Young's modulus and Fermi velocity in a set of crystals that contain tungsten

We calculated the Young's modulus and Fermi velocity of 6 crystals that contain tungsten with PBE, using Quantum ESPRESSO 7.5. The table shows the results.

```
crystal,Young's modulus (GPa),mean Fermi velocity (×10⁵ m/s)
TaW (CsCl type),204,6.7
WSe3 (ReO3 type),80,5.7
NiW3 (Cu3Au type),224,5.1
WSiGe (I4mm),367,4.8
Ta2OsW (Heusler),346,4.6
WMoSiC (Pmm2),290,3.8
```

The Young's modulus ranges from 80 GPa for WSe3 to 367 GPa for WSiGe. As a tendency, the Young's modulus decreases as the Fermi velocity increases, so crystals with a higher Fermi velocity mostly show a lower Young's modulus. Compared with WMoSiC, WSiGe has a higher Fermi velocity (4.8 ×10⁵ m/s against 3.8 ×10⁵ m/s) but a higher Young's modulus (367 GPa against 290 GPa), which runs against the trend.